## Calculated mean nearest-neighbour distance, density and formation energy of crystals that contain silicon

I've put the mean nearest-neighbour distance, density and formation energy of 14 crystals that contain silicon into the table below. The figures come from PBEsol calculations run in VASP. I worked out the mean atomic mass from each formula, so it isn't a product of the calculations.

| crystal | structure | mean nearest-neighbour distance (Å) | density (g/cm³) | formation energy (eV/atom) | mean atomic mass (u) |
|---|---|---|---|---|---|
| HfCo2Si | P4/mmm | 2.459 | 10.805 | -0.53 | 81 |
| TaW3Si8 | Immm | 2.620 | 9.725 | -0.46 | 80 |
| TaNbSiGe | Pmm2 | 2.662 | 9.656 | -0.32 | 94 |
| Hf2TaVSi4 | Pmmm | 2.583 | 9.405 | -0.39 | 88 |
| Co5Ni2SiGe3 | P-6m2 | 2.302 | 8.567 | -0.28 | 60 |
| MgCd7Si4 | P-43m | 2.744 | 5.989 | 0.15 | 77 |
| ZrTi3Si2Ge2 | Pmm2 | 2.622 | 5.719 | -0.56 | 55 |
| Ti2NbMoSi4 | Pmm2 | 2.591 | 5.625 | -0.47 | 50 |
| La2Sc2SiSn | I4mm | 3.012 | 5.413 | -0.65 | 86 |
| SiGe11 | P3m1 | 2.449 | 5.013 | 0.02 | 69 |
| Mg2Zn2SiSnO8 | C2/m | 1.904 | 4.982 | -2.15 | 32 |
| HfSi7C8 | P3m1 | 1.906 | 4.463 | -0.19 | 29 |
| Sr6SiGeO2 | Imm2 | 2.650 | 4.363 | -1.44 | 66 |
| ZrSiGeO6 | P2 | 1.698 | 2.909 | -2.58 | 32 |

There is a general tendency for the mean atomic mass to be higher where the density is higher. Co5Ni2SiGe3 has a higher density than La2Sc2SiSn (8.567 g/cm³ against 5.413 g/cm³), but its mean atomic mass, 60 u, is lower than that of La2Sc2SiSn, 86 u. La2Sc2SiSn is the less dense of the two even though its atoms are heavier. The reason is that they take up more room, 26.3 Å³ per atom against 11.6 Å³ for Co5Ni2SiGe3. Although SiGe11 and Mg2Zn2SiSnO8 share nearly the same density, 5.013 g/cm³ against 4.982 g/cm³, the mean atomic mass of SiGe11 is 69 u and that of Mg2Zn2SiSnO8 is 32 u, a clear difference. Of all the crystals here, HfCo2Si has the highest density (10.805 g/cm³) and ZrSiGeO6 the lowest (2.909 g/cm³).